### Results for crystals of two elements: mean nearest-neighbour distance and formation energy

In the table, calculated values of the mean nearest-neighbour distance and formation energy are given for 17 crystals of two elements. The calculations were performed with VASP at the revPBE level. The mean atomic mass was determined from the formula of each crystal, not from the calculations.

| crystal | structure | mean atomic mass (u) | mean nearest-neighbour distance (Å) | formation energy (eV/atom) |
|---|---|---|---|---|
| RhBi2 | P2_1/c | 174 | 2.75 | -0.17 |
| ScPt | CsCl type | 120 | 2.88 | -1.20 |
| AlPt | CsCl type | 111 | 2.69 | -0.93 |
| Pd2Ge | P6_3/mmc | 95 | 2.63 | -0.38 |
| NbGe2 | P6_222 | 79 | 2.70 | -0.32 |
| NbGe2 | I4/mmm | 79 | 2.80 | -0.25 |
| NiAs3 | Im-3 | 71 | 2.42 | -0.18 |
| HfO2 | fluorite | 70 | 2.21 | -3.29 |
| WB2 | P6/mmm | 68 | 1.98 | -0.07 |
| Mn3Fe | Cu3Au type | 55 | 2.48 | 0.11 |
| RuSi2 | fluorite | 52 | 2.47 | -0.22 |
| SiGe | NiAs type | 50 | 2.66 | 0.37 |
| Ge5C3 | P-43m | 50 | 2.11 | 0.59 |
| Si5C3 | P-43m | 22 | 2.00 | 0.16 |
| AlN | wurtzite | 20 | 1.91 | -1.28 |
| AlB2 | P6/mmm | 16 | 1.96 | -0.04 |
| MgB2 | P6/mmm | 15 | 2.03 | -0.13 |

The mean nearest-neighbour distance ranges from 1.91 Å for AlN to 2.88 Å for ScPt. Where the mean atomic mass is higher, the mean nearest-neighbour distance is mostly larger too. HfO2 goes against this: its mean atomic mass is higher than that of SiGe (70 u against 50 u), yet its mean nearest-neighbour distance is smaller (2.21 Å against 2.66 Å).